## Minimum optical phonon frequency and density for a set of crystals of three elements

The table lists the minimum optical phonon frequency and density of 11 crystals of three elements. All values were calculated with r2SCAN+D3(BJ) in the unnamed code.

| crystal | min. optical phonon at Γ (cm⁻¹) | density (g/cm³) |
|---|---|---|
| YRh3C (Pm-3m) | 106.5 | 9.6 |
| Y2Si2O7 (C2/m) | 110.3 | 4.0 |
| Ti3SeS5 (R3) | 98.9 | 3.6 |
| HfZnF6 (R-3) | 112.0 | 5.4 |
| H10C15O2 (P-1) | 37.1 | 1.5 |
| MgAs2O6 (C2/m) | 100.4 | 4.1 |
| GaInTe3 (Cmc2_1) | 24.3 | 5.8 |
| MgAl2O4 (spinel) | 266.3 | 3.6 |
| MgHfO3 (R-3) | 132.8 | 7.3 |
| HfTiSe6 (Pm) | 36.7 | 6.4 |
| H3SeC4 (P2_1/c) | 33.9 | 2.2 |

In this table, minimum optical phonon frequency and density show no clear relation.